The density, minimum direct gap and formation energy of 7 crystals of space group I-4m2 that contain oxygen were obtained from LDA calculations performed with GPAW and are collected in the table.

```
crystal    density (g/cm³)  minimum direct gap (eV)  formation energy (eV/atom)
HfSiO4               6.769                    3.993                      -3.262
ScTaO4               6.336                    2.976                      -3.544
TaAlSi2O8            5.681                    4.412                      -3.086
TiSnO4               5.194                    2.772                      -2.636
ZrSiO4               4.579                    3.585                      -3.254
Sc2SeO2              4.345                    0.790                      -3.045
TiSiO4               3.923                    2.443                      -3.150
```

Where the minimum direct gap is larger, the density is mostly higher too. TaAlSi2O8 goes against this: its minimum direct gap is larger than that of HfSiO4 (4.412 eV against 3.993 eV), yet its density is lower (5.681 g/cm³ against 6.769 g/cm³). The largest minimum direct gap in the table is found for TaAlSi2O8 (4.412 eV), and the smallest for Sc2SeO2 (0.790 eV). Descending one group in the series TiSiO4 2.443 eV, ZrSiO4 3.585 eV, HfSiO4 3.993 eV, with all other elements unchanged, leads to a higher minimum direct gap at each step.